# Table of Poisson's ratio, formation energy, elastic constant C13 and elastic constant C33 for crystals that contain nitrogen

Listed below are 11 crystals that contain nitrogen with their Poisson's ratio, formation energy, elastic constant C13 and elastic constant C33. The values were calculated in MACE 0.3.16 at the MACE-MPA-0 level.

```
crystal    structure  Poisson's ratio  formation energy (eV/atom)  C13 (GPa)  C33 (GPa)
HfW5CN5         P3m1            0.315                     −0.3177     265.49        779
NbMo7N8         P3m1            0.319                     −0.4459     285.67        795
ZrCr4N5         R-3m            0.309                     −0.6415     129.77        248
Al2PN            R3m            0.297                     −0.7809      67.11        262
NbSiN2          P3m1            0.308                     −0.7904     139.26        351
MgAl2N2         R-3m            0.296                     −0.9566      59.88        389
Ti4CrAlN2      P-6m2            0.250                     −0.9905      77.22        277
Zr2Hf2C3N        R3m            0.217                     −1.1940     146.10        500
Ti3Nb2N5        R-3m            0.283                     −1.4727     215.64        357
Zr4NbN5       I4/mmm            0.312                     −1.5915     148.97        466
Sc5AlN6        P-3m1            0.203                     −1.8127      83.12        452
```

No crystal in the table had a formation energy above that of HfW5CN5, which was −0.3177 eV/atom, or below that of Sc5AlN6, which was −1.8127 eV/atom. Where the formation energy was higher, the Poisson's ratio was usually higher too. One counterexample was MgAl2N2, whose formation energy of −0.9566 eV/atom was higher than that of Zr4NbN5, at −1.5915 eV/atom. Its Poisson's ratio, 0.296, was nevertheless lower than the 0.312 found for Zr4NbN5.